Here we report calculated Young's modulus, minimum optical phonon frequency and longitudinal speed of sound for 10 crystals that contain nickel. All values come from PET-OMat-S calculations run in UPET.

```
crystal      structure  Young's modulus (GPa)  min. optical phonon at Γ (cm⁻¹)  longitudinal speed of sound (km/s)
Fe5Ni3Pt2       P4/mmm                    248                             57.5                                 5.2
Fe2Ni9Pt          Cmmm                    232                             88.8                                 5.5
Al4Ni3Ru        P4/mmm                    227                            156.4                                 6.7
MnFe2Ni6Pd3       Pmm2                    203                             87.7                                 5.4
Al2NiCu           Imm2                    185                            135.8                                 6.2
Fe5Ni3              C2                    144                             81.8                                 5.3
Al3NiCuPt         Amm2                    136                             76.3                                 5.2
Mn2Al4GaNi        Pmmm                    135                             85.6                                 5.9
NiAg2Pd           Pmmm                    104                             81.7                                 4.2
CoNiAu2Sn4        P2/m                     98                             56.0                                 3.7
```

- Crystals with a higher minimum optical phonon frequency mostly show a higher longitudinal speed of sound too, although not every pair need follow this.
- NiAg2Pd and Fe5Ni3Pt2 run against this pattern. NiAg2Pd has the higher minimum optical phonon frequency (81.7 cm⁻¹ vs. 57.5 cm⁻¹), and still its longitudinal speed of sound, 4.2 km/s, is lower than the 5.2 km/s found for Fe5Ni3Pt2.
- The mean minimum optical phonon frequency is 113.5 cm⁻¹ among the 4 entries that contain aluminium and 75.6 cm⁻¹ among those that do not.